# Ionisation energy, minimum direct gap and electron affinity for a set of sheets that contain antimony

Below are 6 sheets that contain antimony with their ionisation energy, minimum direct gap and electron affinity, all calculated with PBE using GPAW 26.7.0. The structures had been relaxed beforehand with a different method, PBE+D3(BJ).

```
crystal            form  ionisation energy (eV)  minimum direct gap (eV)  electron affinity (eV)
BiSbSe3    single layer                     5.7                     1.07                   4.945
BiSbTeSe2      2 layers                     5.3                     0.58                   4.734
BiSbSe2I2  single layer                     6.0                     1.59                   4.466
Sb2S3          2 layers                     5.7                     1.01                   4.703
BiSbTe3        2 layers                     4.6                     0.53                   4.095
Sb2Se3     single layer                     5.0                     0.89                   4.111
```

At 1.59 eV, the minimum direct gap of BiSbSe2I2 is the largest. At 0.53 eV, that of BiSbTe3 is the smallest. As a tendency, the minimum direct gap is larger where the ionisation energy is higher. The tendency does not hold for BiSbTeSe2 against Sb2Se3. With an ionisation energy of 5.3 eV against 5.0 eV, BiSbTeSe2 still has a minimum direct gap of 0.58 eV, which is smaller than the 0.89 eV of Sb2Se3.